Below you find the density and volume per atom of 7 elemental crystals. None of these values were measured. They were calculated with PBE+rVV10 in VASP 6.6.1.

| crystal | structure | density (g/cm³) | volume per atom (Å³) |
|---|---|---|---|
| Sr | I4_1/amd | 2.7 | 54.0 |
| Te | R-3m | 6.6 | 32.3 |
| Pb | fcc | 11.1 | 31.0 |
| Ge | diamond | 5.1 | 23.5 |
| Mg | hcp | 1.8 | 22.8 |
| Ni | fcc | 9.0 | 10.8 |
| C | P6_3/mmc | 3.5 | 5.7 |

Let us start with the density. Pb has the highest density in the table, at 11.1 g/cm³. Mg has the lowest, at 1.8 g/cm³. The density does not rise or fall in any clear way with the volume per atom. For these crystals, the two seem unrelated. Density is the mean atomic mass divided by the volume per atom. Take the mass in u and the volume in Å³. Then multiply by 1.6605 to get g/cm³.